**Silicon-doped crystals compared by density of states near the Fermi level and substitution energy**

We calculated the density of states near the Fermi level and substitution energy of 14 silicon-doped crystals with r2SCAN, running the calculations in VASP 6.6.1. The table gathers the results.

| crystal | crystal structure | defect | DOS within 0.4 eV of the Fermi level (states/eV per atom) | substitution energy (eV) |
|---|---|---|---|---|
| Ga5Pd | I4/mcm | Si-doped, cell of 24 atoms | 0.23 | 0.8 |
| Mg4PbAs2P2 | P4/mmm | Si-doped, cell of 36 atoms | 0.43 | 1.0 |
| Al2CuRu | P4/mmm | Si-doped, cell of 32 atoms | 0.37 | 0.7 |
| Sc2C | CdI2 type | Si-doped, cell of 27 atoms | 0.77 | 1.9 |
| Pd2As | P-62m | Si-doped, cell of 27 atoms | 0.46 | -0.9 |
| Al4NiCu | P3m1 | Si-doped, cell of 24 atoms | 0.34 | 0.3 |
| In2Au | antifluorite | Si-doped, cell of 24 atoms | 0.31 | 1.2 |
| Mn3Al10 | P6_3/mmc | Si-doped, cell of 26 atoms | 0.39 | 0.6 |
| V3Ge | Pm-3n | Si-doped, cell of 32 atoms | 1.19 | -0.5 |
| Al3Cu2 | I4/mmm | Si-doped, cell of 25 atoms | 0.31 | 0.5 |
| Ti2Al2Cu2PtIr | P-4m2 | Si-doped, cell of 32 atoms | 0.47 | 0.6 |
| SrHfSb2 | R-3m | Si-doped, cell of 28 atoms | 0.20 | 1.3 |
| PtSb2 | Pa-3 | Si-doped, cell of 48 atoms | 0.15 | 0.6 |
| Hf2Ti2CN3 | P4/mmm | Si-doped, cell of 32 atoms | 0.37 | 4.0 |

For density of states near the Fermi level, the table runs from 0.15 states/eV per atom for Si-doped PtSb2 up to 1.19 states/eV per atom for Si-doped V3Ge. Plotting density of states near the Fermi level against substitution energy for these crystals would give no clear trend. We treat the defects as neutral, and their energies are given for atoms exchanged with the pure elements.